Calculated surface energy and mean nearest-neighbour distance of films with (110) faces

The table lists the surface energy and mean nearest-neighbour distance of 11 films with (110) faces, calculated with PBE in Quantum ESPRESSO.

```json
[
  {"crystal": "TiVSi4(110)", "crystal structure": "F222", "film": "8.1 Å", "surface energy (J/m²)": 2.323, "mean nearest-neighbour distance (Å)": 2.471},
  {"crystal": "Ti2ZnPt(110)", "crystal structure": "P4mm", "film": "4.6 Å", "surface energy (J/m²)": 1.447, "mean nearest-neighbour distance (Å)": 2.597},
  {"crystal": "Al2Pt(110)", "crystal structure": "antifluorite", "film": "10.5 Å", "surface energy (J/m²)": 1.319, "mean nearest-neighbour distance (Å)": 2.532},
  {"crystal": "CdSe(110)", "crystal structure": "zinc blende", "film": "10.9 Å", "surface energy (J/m²)": 0.272, "mean nearest-neighbour distance (Å)": 2.643},
  {"crystal": "NiCu3(110)", "crystal structure": "Pmmm", "film": "6.2 Å", "surface energy (J/m²)": 1.470, "mean nearest-neighbour distance (Å)": 2.501},
  {"crystal": "CdF2(110)", "crystal structure": "fluorite", "film": "5.8 Å", "surface energy (J/m²)": 0.530, "mean nearest-neighbour distance (Å)": 2.325},
  {"crystal": "Ti2CrN3(110)", "crystal structure": "I4/mmm", "film": "6.3 Å", "surface energy (J/m²)": 1.077, "mean nearest-neighbour distance (Å)": 2.031},
  {"crystal": "Nb2SiC(110)", "crystal structure": "P4/mmm", "film": "4.8 Å", "surface energy (J/m²)": 0.419, "mean nearest-neighbour distance (Å)": 2.244},
  {"crystal": "MgRh(110)", "crystal structure": "CsCl type", "film": "4.4 Å", "surface energy (J/m²)": 1.462, "mean nearest-neighbour distance (Å)": 2.657},
  {"crystal": "ZrTiCu2(110)", "crystal structure": "P4/mmm", "film": "8.9 Å", "surface energy (J/m²)": 1.611, "mean nearest-neighbour distance (Å)": 2.579},
  {"crystal": "In(110)", "crystal structure": "fcc", "film": "6.8 Å", "surface energy (J/m²)": 0.368, "mean nearest-neighbour distance (Å)": 3.280}
]
```

In this table, the surface energy and the mean nearest-neighbour distance show no clear relation. Of all crystals listed, In(110) has the largest mean nearest-neighbour distance (3.280 Å), while Ti2CrN3(110) has the smallest mean nearest-neighbour distance (2.031 Å).